# Calculated elastic constant C12 and Poisson's ratio of crystals that contain phosphorus

The table below lists the elastic constant C12 and Poisson's ratio of 11 crystals that contain phosphorus, as calculated with GFN1-xTB in tblite 0.8.0.

```
crystal     structure  C12 (GPa)  Poisson's ratio
B3P2N            P3m1        128            0.229
GaAlP2            R3m         45            0.266
AlGa2P3         I-4m2         30            0.269
Al4AsP3         I-42m         54            0.279
Ga3InP4          P3m1         50            0.286
In4AsP3          R-3m         49            0.295
Al5As3P2          R3m         48            0.297
B6PN5           P-6m2        313            0.301
Al2GaIn3P6       P3m1         47            0.310
AlIn2As2P5        R3m         84            0.341
AlIn6As2P5        R3m         51            0.349
```

At the upper end of the range of elastic constants C12 stands B6PN5 with 313 GPa, and at the lower end AlGa2P3 with 30 GPa. In these data the Poisson's ratio shows no consistent dependence on the elastic constant C12. Averaged over the 7 crystals that contain aluminium, the elastic constant C12 is 51 GPa. For the remaining crystals the average is 135 GPa.